The table below lists 6 crystals that contain oxygen. For each crystal it gives the band gap, maximum atomic spin moment and mean nearest-neighbour distance. All values were calculated with LDA+U in GPAW 26.7.0.

```
crystal  structure  band gap (eV)  max. spin moment of an atom (μB)  mean nearest-neighbour distance (Å)
CoO      rock salt           0.00                             2.656                                2.077
CoO2     CdI2 type           0.63                             1.076                                1.856
BiFeO3        P4mm           1.54                             4.025                                1.975
FeH2O2       P-3m1           1.72                             3.607                                1.208
ScFeO3        P4mm           2.38                             4.012                                1.917
NiH2O2       P-3m1           3.38                             1.769                                1.193
```

The band gap is largest for NiH2O2. Its value is 3.38 eV. The band gap is smallest for CoO. Its value is 0.00 eV. The band gap and the mean nearest-neighbour distance tend to move in opposite directions. Where the band gap is larger, the mean nearest-neighbour distance is usually smaller. A few crystals may not follow this. Take BiFeO3 and CoO2 as a counterexample. Their band gap values are 1.54 eV and 0.63 eV. Their mean nearest-neighbour distance values are 1.975 Å and 1.856 Å. So BiFeO3 has the larger band gap, but its mean nearest-neighbour distance is larger.